Calculated mean nearest-neighbour distance and minimum optical phonon frequency of crystals that contain hydrogen

We report the mean nearest-neighbour distance and minimum optical phonon frequency of 12 crystals that contain hydrogen. Every value results from a calculation with MACE-MPA-0 in MACE.

```
crystal,mean nearest-neighbour distance (Å),min. optical phonon at Γ (cm⁻¹)
LiSnH3 (P4mm),2.043,-551.5
AlTlH4 (I-4m2),1.835,-285.9
FeSn2H6 (Fm-3m),1.833,-96.7
LuYH6O6 (P-6),1.176,32.2
AgH (wurtzite),1.946,59.8
Cs2ScInH6 (Fm-3m),2.331,60.9
KMgHBr2 (Pmmm),2.562,66.7
ScNbH2 (Pmmm),1.954,123.0
NaHF2 (R-3m),1.455,147.9
TaVH (Cm),1.849,170.6
LiCuH2 (R-3m),1.641,208.7
ScH2 (fluorite),2.063,991.8
```

- Of all entries, ScH2 shows the highest minimum optical phonon frequency, at 991.8 cm⁻¹, while LiSnH3 shows the lowest minimum optical phonon frequency, at -551.5 cm⁻¹.
- We find no clear trend linking the mean nearest-neighbour distance to the minimum optical phonon frequency across these crystals.
- For the 3 entries that contain scandium, the average minimum optical phonon frequency comes to 391.9 cm⁻¹, while the remaining entries average -27.6 cm⁻¹.
- Although the mean nearest-neighbour distance of LiSnH3 (2.043 Å) is close to that of ScH2 (2.063 Å), their minimum optical phonon frequency differs clearly, at -551.5 cm⁻¹ and 991.8 cm⁻¹.

Where the table gives a negative phonon frequency, the frequency is imaginary, and the structure is not stable in this form.